Below are 8 crystals of space group P4/mmm that contain oxygen with their mean nearest-neighbour distance and band gap. The values come from WC calculations run in Quantum ESPRESSO 7.5.

| crystal | mean nearest-neighbour distance (Å) | band gap (eV) |
|---|---|---|
| RbLaTi2O6 | 2.106 | 1.82 |
| TaFePb2O6 | 2.107 | 0.00 |
| HfGeO4 | 2.119 | 0.00 |
| Ba2TiSnO6 | 2.163 | 1.90 |
| ZrNbPb2O6 | 2.201 | 0.00 |
| RbLaHf2O6 | 2.210 | 3.38 |
| BaSrZr2O6 | 2.245 | 3.22 |
| Sr2SeO | 2.892 | 1.91 |

The mean nearest-neighbour distance is largest for Sr2SeO, at 2.892 Å, and smallest for RbLaTi2O6, at 2.106 Å. The mean nearest-neighbour distance mostly follows the band gap. A larger band gap usually comes with a larger mean nearest-neighbour distance. Compare RbLaTi2O6 with HfGeO4. With 1.82 eV against 0.00 eV, RbLaTi2O6 has the larger band gap. Its mean nearest-neighbour distance, however, is smaller, at 2.106 Å against 2.119 Å. The band gap of Ba2TiSnO6 is 1.90 eV, close to the 1.91 eV of Sr2SeO. The mean nearest-neighbour distance, however, is 2.163 Å for Ba2TiSnO6 and 2.892 Å for Sr2SeO.